This table contains calculated values of the defect formation energy and density of states near the Fermi level for 13 point defects in crystals that contain zirconium. The calculations were made with PBE in VASP 6.6.1.

```
crystal     crystal structure                                                            defect  defect formation energy (eV)  DOS within 0.4 eV of the Fermi level (states/eV per atom)
ZrRe2                P6_3/mmc                        Re vacancy (site 2 of 2), cell of 35 atoms                          2.57                                                        0.9
ZrHfW4                  F-43m                                       W vacancy, cell of 23 atoms                          4.06                                                        0.7
ZrTiH2                   Pmmm                                      Zr vacancy, cell of 31 atoms                          2.28                                                        0.6
ZrHfTi2W8                P3m1  W-on-Ti antisite (next to 3 Ti, 12 W and 1 Zr), cell of 36 atoms                          1.03                                                        0.6
Zr2TiPtSi4                 Pm                 Ti-on-Zr antisite (site 2 of 2), cell of 32 atoms                          0.40                                                        0.6
Zr2TiN3                 P-3m1                        N vacancy (next to 6 Zr), cell of 23 atoms                          3.21                                                        0.4
Zr4AlGaC2               P-6m2                               Al-on-Ga antisite, cell of 32 atoms                          0.34                                                        0.4
ZrAl3                  I4/mmm                               Al-on-Zr antisite, cell of 36 atoms                          0.69                                                        0.3
ZrNb3C4                  R-3m                                  C interstitial, cell of 33 atoms                          4.28                                                        0.3
Zr3CN2                  P-3m1                                 N-on-C antisite, cell of 24 atoms                         -1.59                                                        0.3
ZrHf3N4                  Imm2                        Hf vacancy (site 1 of 2), cell of 39 atoms                          3.62                                                        0.3
ZrHf4N5                  R-3m                        Hf vacancy (site 1 of 2), cell of 29 atoms                          1.92                                                        0.3
Zr2HfCN2                 P3m1                                      Hf vacancy, cell of 23 atoms                          5.22                                                        0.2
```

No clear relation between the density of states near the Fermi level and the defect formation energy is seen in this table. The defect formation energy ranges from -1.59 eV for the N-on-C antisite in Zr3CN2 to 5.22 eV for the Hf vacancy in Zr2HfCN2. The energies listed are for neutral defects. Atoms are taken as exchanged with the pure elements.